Maximum atomic spin moments, crystals of space group Pm that contain oxygen

Maximum atomic spin moments of 11 crystals of space group Pm that contain oxygen, from r2SCAN calculations in VASP. The structures used had been relaxed with PBE. Mean atomic mass follows from the formula, not from the calculations.

```
crystal       mean atomic mass (u)  max. spin moment of an atom (μB)
Ce2LuYO6                        64                             0.959
MgMnTeO                         56                             4.131
Ba2VSbO6                        54                             0.662
BaSrVSbO6                       49                             0.677
Hf2TiVO8                        49                             0.976
TaNbV2O8                        42                             1.847
AlGa2InCu2O8                    38                             0.658
NbV2MoO8                        35                             1.663
MgCuO2                          30                             0.626
InFeH2O4                        30                             4.143
CrInH2O4                        29                             2.906
```

Maximum atomic spin moment is largest for InFeH2O4 (4.143 μB) and smallest for MgCuO2 (0.626 μB). Mean atomic mass and maximum atomic spin moment show no clear relation in this table. Some of these crystals exist only on paper, and calculations of this kind cannot tell whether they can be made.